Crystals that contain lanthanum: bulk modulus and band gap

The table below gives bulk modulus and band gap for 6 crystals that contain lanthanum, calculated with PBEsol using the unnamed code. No calculation went into the mean atomic mass. It is derived from the formula of each crystal.

| crystal | bulk modulus (GPa) | mean atomic mass (u) | band gap (eV) |
|---|---|---|---|
| LaNbO4 (I4_1/a) | 115 | 49.3 | 4.2 |
| LaWN3 (P4mm) | 142 | 73.0 | 0.0 |
| LaN (rock salt) | 131 | 76.5 | 0.0 |
| LaOF (P4/nmm) | 116 | 58.0 | 4.6 |
| LaAlO3 (cubic perovskite) | 208 | 42.8 | 3.4 |
| LaSe (rock salt) | 77 | 108.9 | 0.0 |

The 3 crystals that contain oxygen have a mean band gap of 4.1 eV. The others have a mean of 0.0 eV. As a rule, the mean atomic mass is lower where the band gap is larger. This is a tendency, not a strict law. Compare LaOF with LaAlO3. Although LaOF has the larger band gap (4.6 eV, against 3.4 eV), its mean atomic mass of 58.0 u is higher than the 42.8 u of LaAlO3.